### Summary of electron affinity, minimum direct gap and mean nearest-neighbour distance for sheets that contain copper

The following table contains calculated values of the electron affinity, minimum direct gap and mean nearest-neighbour distance for 8 sheets that contain copper. The calculations were performed in VASP 6.6.1 with PBE+D3(BJ).

```
crystal                             form  electron affinity (eV)  minimum direct gap (eV)  mean nearest-neighbour distance (Å)
LiHf2CuSe5                      2 layers                     4.2                    0.338                                2.557
GaCuBr4                     single layer                     4.7                    0.498                                2.564
CuTeBr                      single layer                     4.2                    0.856                                2.507
CuAuO4F2                        2 layers                     6.0                    1.016                                1.630
CuAgI2                      single layer                     3.2                    1.766                                2.718
CuI         turned 180°, I over a hollow                     2.8                    1.863                                2.594
Cu2WS4                      single layer                     4.0                    1.944                                2.264
LiCuBr2                     single layer                     3.0                    2.439                                2.488
```

In general, crystals with a larger minimum direct gap have a smaller electron affinity, although the relation is not strict. The tendency is not followed by CuAuO4F2 and LiHf2CuSe5. Here CuAuO4F2 has the larger minimum direct gap, 1.016 eV compared with 0.338 eV, while its electron affinity of 6.0 eV is larger than the value of 4.2 eV for LiHf2CuSe5. The largest electron affinity in the table belongs to CuAuO4F2 (6.0 eV). The smallest belongs to CuI (2.8 eV).